Calculated surface energy and minimum direct gap for films with (11-20) faces

For 15 films with (11-20) faces, we calculated the surface energy and minimum direct gap with r2SCAN, using VASP 6.6.1, and collect the results here.

| crystal | crystal structure | film | surface energy (J/m²) | minimum direct gap (eV) |
|---|---|---|---|---|
| KBrO3(11-20) | R3m | 14.8 Å | 0.2 | 4.4 |
| PbS(11-20) | P6_3mc | 4.1 Å | 0.2 | 2.3 |
| Cd4Te2SeS(11-20) | R3m | 6.6 Å | 0.3 | 1.9 |
| Mg2PCl(11-20) | P-6m2 | 11.2 Å | 0.3 | 2.1 |
| CdS(11-20) | wurtzite | 8.3 Å | 0.4 | 2.3 |
| AlGa2In2Sb5(11-20) | R3m | 9.0 Å | 0.5 | 1.2 |
| PdAs2O6(11-20) | P-31m | 4.9 Å | 0.5 | 2.0 |
| Ga2SbAs(11-20) | P3m1 | 6.2 Å | 0.5 | 1.2 |
| CsLuS2(11-20) | R-3m | 6.0 Å | 0.7 | 2.2 |
| BaCd2P2(11-20) | P-3m1 | 6.7 Å | 0.7 | 0.8 |
| LaCuO2(11-20) | R-3m | 3.8 Å | 0.7 | 2.8 |
| La2ZnNiO6(11-20) | R-3 | 8.2 Å | 1.3 | 0.8 |
| ZrSiC2(11-20) | R3m | 6.6 Å | 1.4 | 1.1 |
| NaCoO2(11-20) | R-3m | 8.7 Å | 2.0 | 0.5 |
| MgSiN2(11-20) | R-3m | 4.2 Å | 2.9 | 0.9 |

Broadly, a larger minimum direct gap goes with a lower surface energy in this set. Despite a minimum direct gap of 2.8 eV, larger than the 1.9 eV of Cd4Te2SeS(11-20), LaCuO2(11-20) has a surface energy of 0.7 J/m², which is higher than the 0.3 J/m² of Cd4Te2SeS(11-20). Here too the tendency fails, for CsLuS2(11-20) and AlGa2In2Sb5(11-20). CsLuS2(11-20) has the larger minimum direct gap (2.2 eV against 1.2 eV), and still its surface energy is higher (0.7 J/m² against 0.5 J/m² for AlGa2In2Sb5(11-20)).